Listed below are the maximum shift of a host atom and gap between filled and empty levels of 14 point defects in crystals that contain rubidium, as calculated with r2SCAN using the unnamed plane-wave code.

\begin{tabular}{lrrrr}
\hline
crystal & crystal structure & defect & max. shift of a host atom (Å) & gap between filled and empty levels (eV) \\
\hline
RbAsF6 & R-3 & O interstitial, cell of 25 atoms & 0.9 & 4.62 \\
Rb2IBrO6 & R3m & O interstitial, cell of 31 atoms & 0.7 & 1.76 \\
Rb2SnBr3Cl3 & Fmm2 & Sn vacancy, cell of 35 atoms & 2.0 & 1.41 \\
RbBe2BO3F2 & R32 & F vacancy, cell of 35 atoms & 0.1 & 1.11 \\
Rb3KH2F2 & I4/mmm & H vacancy, cell of 31 atoms & 0.1 & 1.05 \\
RbSn2AsBr2 & P-6m2 & Sn vacancy, cell of 23 atoms & 1.0 & 0.73 \\
RbAuIBr2 & P-1 & Au-on-I antisite, cell of 30 atoms & 1.0 & 0.66 \\
CsRbNi2Cl6 & P-6m2 & F interstitial, cell of 31 atoms & 1.6 & 0.11 \\
RbGaSbH & P3m1 & Rb interstitial, cell of 37 atoms & 0.6 & 0.00 \\
RbInS2 & I4/mcm & In interstitial, cell of 33 atoms & 1.4 & 0.00 \\
RbZn4As3 & P4/mmm & Zn vacancy, cell of 31 atoms & 0.2 & 0.00 \\
ThRbCuS3 & Cmcm & Cu vacancy, cell of 35 atoms & 0.2 & 0.00 \\
RbMgF3 & cubic perovskite & Rb vacancy, cell of 39 atoms & 0.1 & 0.00 \\
Rb2SnO2 & P2\_12\_12\_1 & Rb vacancy (4-fold site), cell of 39 atoms & 0.4 & 0.00 \\
\hline
\end{tabular}

The mean gap between filled and empty levels amounts to 1.78 eV for the 3 crystals that contain arsenic and to 0.55 eV for all other crystals in the table. The maximum shift of a host atom does not follow the gap between filled and empty levels in any clear way for these crystals.